With revTPSS in VASP 6.6.1, the formation energy, mean nearest-neighbour distance and band gap were calculated for 10 crystals that contain bromine, and the table collects the results.

| crystal | formation energy (eV/atom) | mean nearest-neighbour distance (Å) | band gap (eV) |
|---|---|---|---|
| CaBr2 (fluorite) | -2.1298 | 3.0954 | 4.135 |
| Cs3SbBr6 (Fm-3m) | -1.4406 | 3.1842 | 3.027 |
| K3SbBr6 (Fm-3m) | -1.3495 | 3.1033 | 3.015 |
| Rb3SbBr6 (Fm-3m) | -1.3880 | 3.1400 | 3.013 |
| Ca2PBr (P-6m2) | -1.4273 | 2.8832 | 1.500 |
| Tl3SbBr6 (Fm-3m) | -0.7255 | 3.0870 | 1.012 |
| Mg2PBr (P-6m2) | -0.7843 | 2.6623 | 0.983 |
| Zn2PBr (P-6m2) | -0.0256 | 2.4823 | 0.000 |
| Ti2PBr (P-6m2) | -0.9100 | 2.5215 | 0.000 |
| Ti4P2IBr (P-6m2) | -0.7977 | 2.5518 | 0.000 |

Along the series K3SbBr6 3.015 eV, Rb3SbBr6 3.013 eV, Cs3SbBr6 3.027 eV, in which one element moves down its group, the band gap does not change in one direction. On the whole, the mean nearest-neighbour distance rises with the band gap, though not in every case. An exception is CaBr2: its band gap is larger than that of Rb3SbBr6 (4.135 eV against 3.013 eV), yet its mean nearest-neighbour distance is smaller (3.0954 Å against 3.1400 Å). Averaged over the 5 crystals that contain phosphorus, the band gap is 0.497 eV, against 2.840 eV for the rest.